# Comparison of crystals that contain tellurium by calculated transverse speed of sound and band gap

Listed below are the transverse speed of sound and band gap of 9 crystals that contain tellurium, as calculated with HSE06 in VASP 6.6.1. No calculation is required for the mean atomic mass, which is determined by the formula.

```
crystal	transverse speed of sound (km/s)	mean atomic mass (u)	band gap (eV)
Mg2TeS (Cm)	2.253	52	2.805
MgTe (wurtzite)	1.877	76	3.303
AlAgTe2 (I-42d)	1.849	98	2.074
AlAgTe2 (P-4m2)	1.825	98	1.447
Cd4TeSeS2 (I-4)	1.798	90	1.674
Cd2TeS (I-42d)	1.760	96	1.618
AlCd2AgTe4 (I-42m)	1.712	109	1.760
AlCdAgHgTe4 (I-4)	1.647	120	1.355
AlAgHg2Te4 (I-42m)	1.597	131	0.948
```

The highest transverse speed of sound in the table is found for Mg2TeS (2.253 km/s), and the lowest transverse speed of sound for AlAgHg2Te4 (1.597 km/s). Across the table, a higher mean atomic mass mostly coincides with a lower transverse speed of sound. The tendency does not hold for AlAgTe2 (I-42d) and Cd4TeSeS2. With a mean atomic mass of 98 u, AlAgTe2 (I-42d) exceeds Cd4TeSeS2 (90 u), but its transverse speed of sound, 1.849 km/s, is higher than that of Cd4TeSeS2, 1.798 km/s. A mean transverse speed of sound of 1.726 km/s is obtained for the 5 crystals that contain aluminium, and one of 1.922 km/s for the rest.